We consider 9 crystals that contain strontium. Their band gap, mean nearest-neighbour distance and density of states near the Fermi level were calculated with GPAW at the LDA level and are listed below.

| crystal | band gap (eV) | mean nearest-neighbour distance (Å) | DOS within 0.2 eV of the Fermi level (states/eV per atom) |
|---|---|---|---|
| SrCuPbO3 (Imm2) | 0.00 | 2.11 | 0.12 |
| SrAl2Si2 (P-3m1) | 0.00 | 2.62 | 0.15 |
| Sr2NbWO6 (P4/m) | 0.00 | 2.12 | 0.23 |
| SrAg2Sn2 (I4/mmm) | 0.00 | 2.88 | 0.32 |
| SrPtGe3 (I4mm) | 0.00 | 2.62 | 0.32 |
| SrRu2P2 (I4/mmm) | 0.00 | 2.48 | 0.32 |
| SrPd2P2 (I4/mmm) | 0.00 | 2.50 | 0.36 |
| SrZn5 (P6/mmm) | 0.00 | 2.65 | 0.38 |
| SrCd (CsCl type) | 0.00 | 3.38 | 0.64 |

As the mean nearest-neighbour distance increases, the density of states near the Fermi level mostly increases too. Not every pair follows this pattern. For SrAl2Si2 the mean nearest-neighbour distance is 2.62 Å and for SrRu2P2 it is 2.48 Å, so SrAl2Si2 has the larger mean nearest-neighbour distance, yet the density of states near the Fermi level of SrAl2Si2, 0.15 states/eV per atom, is lower than the 0.32 states/eV per atom of SrRu2P2. With mean nearest-neighbour distance values of 2.62 Å and 2.65 Å, SrAl2Si2 and SrZn5 are close in this respect. Their densities of states near the Fermi level, 0.15 states/eV per atom and 0.38 states/eV per atom, are not. The mean nearest-neighbour distance is largest for SrCd, at 3.38 Å, and smallest for SrCuPbO3, at 2.11 Å.